Maximum atomic spin moment and maximum gap near the Fermi level computed for a set of point defects in crystals that contain oxygen

Listed below are 9 point defects in crystals that contain oxygen with their maximum atomic spin moment and maximum gap near the Fermi level, all calculated with PW91 using SIESTA. All crystal structures had previously been relaxed using PBE.

```
crystal,crystal structure,defect,max. spin moment of an atom (μB),max. gap near the Fermi level (eV)
Mg2Al3GaO8,C2/m,"Na-doped, cell of 28 atoms",0.211,3.263
BPO4,I-4,"P vacancy, cell of 29 atoms",0.234,4.454
Li2AlGaO4,C222_1,"Sn-doped, cell of 32 atoms",0.259,2.613
ZnO,zinc blende,"Zn vacancy, cell of 31 atoms",0.281,1.038
HfZn2SnO6,R3,12.5% Ag,0.351,1.759
MgZn4CdO6,Cm,"Zn vacancy (site 3 of 4), cell of 35 atoms",0.358,1.047
ScInCdO4,R3m,"In vacancy, cell of 27 atoms",0.516,1.310
MgZn2O3,P3m1,5.56% N,0.671,1.278
Li2MgMn3O8,R-3m,"Fe-doped, cell of 28 atoms",2.815,0.359
```

In general, the maximum atomic spin moment is smaller where the maximum gap near the Fermi level is larger. Compared with the Zn vacancy in ZnO, the In vacancy in ScInCdO4 goes against the tendency. Its maximum gap near the Fermi level is larger (1.310 eV against 1.038 eV), but its maximum atomic spin moment is larger (0.516 μB against 0.281 μB). The P vacancy in BPO4 has the largest maximum gap near the Fermi level in the set, 4.454 eV, while Fe-doped Li2MgMn3O8 has the smallest maximum gap near the Fermi level, 0.359 eV.